# Crystals that contain copper: calculated Fermi velocity and density of states near the Fermi level

The Fermi velocity and density of states near the Fermi level shown in the table for 7 crystals that contain copper are not measured but computed, using PW91 as implemented in VASP 6.6.1. The structures used here were not relaxed with the same method but had been relaxed beforehand with PBE. While the other values are calculated, the mean atomic mass simply follows from the chemical formula of each crystal. Calculations like these leave open whether every crystal listed here can be made. Some of them exist only on paper.

```
crystal,structure,mean atomic mass (u),mean Fermi velocity (×10⁵ m/s),DOS within 0.2 eV of the Fermi level (states/eV per atom)
NiCuAuPt,Pmm2,128.57,2.60,1.05
CuAuPtRu,Pmm2,139.17,2.34,1.14
CdCu2Sn,P-6m2,89.55,9.53,0.47
MnCuAuPt,Pmm2,127.63,7.14,0.29
NiCu3,R-3m,62.33,5.39,0.53
CuO,P4_2/mmc,39.77,2.92,0.56
FeCuAuPt,Pmm2,127.86,3.52,0.75
```

The Fermi velocity ranges from 2.34 ×10⁵ m/s for CuAuPtRu up to 9.53 ×10⁵ m/s for CdCu2Sn, so these two crystals mark the lowest and the highest Fermi velocity in the table. If we order the crystals by Fermi velocity, we see that those with a higher Fermi velocity mostly have a lower density of states near the Fermi level, though not in every case. A counterexample is provided by CdCu2Sn, whose Fermi velocity of 9.53 ×10⁵ m/s is higher than the 7.14 ×10⁵ m/s of MnCuAuPt, while its density of states near the Fermi level (0.47 states/eV per atom) is nevertheless higher than the 0.29 states/eV per atom of MnCuAuPt.